Crystals that contain selenium and their longitudinal speed of sound, mean nearest-neighbour distance, Debye temperature and Poisson's ratio

So what we're looking at is longitudinal speed of sound, mean nearest-neighbour distance, Debye temperature and Poisson's ratio for 12 crystals that contain selenium, all calculated with MACE-MPA-0+D3(BJ) in MACE. So a word of caution: whether every crystal here can be made is not something these calculations show, and a few are known only on paper.

| crystal | structure | longitudinal speed of sound (km/s) | mean nearest-neighbour distance (Å) | elastic Debye temperature (K) | Poisson's ratio |
|---|---|---|---|---|---|
| NbAg3Se4 | P-43m | 2.8 | 2.55 | 148.7 | 0.339 |
| AlGaP2Se8 | C2 | 3.2 | 2.26 | 198.4 | 0.293 |
| In2SeS | Pmn2_1 | 3.4 | 2.60 | 203.0 | 0.310 |
| VCu3Se3S | R3m | 3.9 | 2.29 | 273.5 | 0.243 |
| Mg3Cd3Se5S | P3m1 | 3.9 | 2.57 | 198.8 | 0.369 |
| BaSe | rock salt | 3.9 | 3.30 | 223.0 | 0.262 |
| Sn2SeS3 | R-3m | 4.2 | 2.60 | 277.8 | 0.256 |
| BaSrSeO | P4/mmm | 4.2 | 2.95 | 270.6 | 0.244 |
| Na2Al2SeS3 | C2 | 4.5 | 2.40 | 243.3 | 0.369 |
| Y4Cu4SeS3O4 | I4mm | 4.7 | 2.31 | 335.6 | 0.303 |
| Zn3SeS2 | C222 | 4.9 | 2.40 | 326.7 | 0.307 |
| La2SeO6 | C2/c | 5.4 | 1.99 | 361.8 | 0.345 |

For NbAg3Se4 and Sn2SeS3 the mean nearest-neighbour distance hardly differs (2.55 Å and 2.60 Å), while the Poisson's ratio clearly does (0.339 and 0.256). Knowing the mean nearest-neighbour distance of a crystal in this table doesn't really tell you much about its Poisson's ratio.